The work function, density of states near the Fermi level and net spin moment per atom reported here for 6 films with (0001) faces are calculated values. I obtained them with LDA, as implemented in GPAW, and list them in the table. The crystal structures were relaxed beforehand with PBEsol.

| crystal | crystal structure | film | work function (eV) | DOS within 0.2 eV of the Fermi level (states/eV per atom) | net moment per atom (μB) |
|---|---|---|---|---|---|
| CoNi2(0001) | – | 12 Å, Co at the surface | 5.52 | 1.468 | 0.973 |
| LiFe6Ge4(0001) | R-3m | 12.8 Å | 4.97 | 0.778 | 0.894 |
| Ni2Au(0001) | – | 12 Å, Au at the surface | 5.37 | 1.446 | 0.385 |
| Ni(0001) | – | 12 Å, Ni at the surface | 5.50 | 2.004 | 0.625 |
| FeCo2(0001) | – | 12 Å, Co at the surface | 5.44 | 1.613 | 1.722 |
| Co(0001) | P6_3/mmc | 9.9 Å | 5.36 | 0.984 | 1.594 |

The work functions and net spin moments per atom in the table do not vary together in any evident manner. I find the largest net spin moment per atom for FeCo2(0001) (1.722 μB) and the smallest net spin moment per atom for Ni2Au(0001) (0.385 μB).